Table of static permittivity and electronic permittivity for crystals that contain aluminium

Below are the static permittivity and electronic permittivity of 9 crystals that contain aluminium. They were calculated, not measured. The method was r2SCAN+D4, and the program was the unnamed code.

```
crystal            static relative permittivity  electronic relative permittivity
AlN (zinc blende)                           8.0                              4.24
Al4AsP3 (Amm2)                              9.6                              7.52
Zn2AlAgSO3 (Cm)                             9.5                              4.76
Al3InN4 (P-43m)                             8.9                              4.86
AlAgO2 (R-3m)                              10.1                              5.32
Al3BAs4 (P-43m)                            10.9                              9.34
Al3BP4 (P-43m)                             10.0                              8.33
Al3BN4 (P-43m)                              9.6                              4.48
AlAgSiS4 (I-4)                              7.3                              5.01
```

Al3BAs4 has the highest static permittivity of the table, 10.9. AlAgSiS4 has the lowest, 7.3. The static permittivity and the electronic permittivity tend to rise together. This holds for most, though not necessarily all, entries. An exception appears with Al3BN4 and AlAgSiS4. With 9.6, Al3BN4 has the higher static permittivity, while AlAgSiS4 has 7.3. The electronic permittivity of Al3BN4, 4.48, is lower than the 5.01 of AlAgSiS4. The mean static permittivity is 10.2 for the 3 crystals that contain boron. For the rest it is 8.9. Compare AlAgO2 with Al3BP4. Their static permittivities nearly match, 10.1 against 10.0. Their electronic permittivities, 5.32 and 8.33, are clearly apart.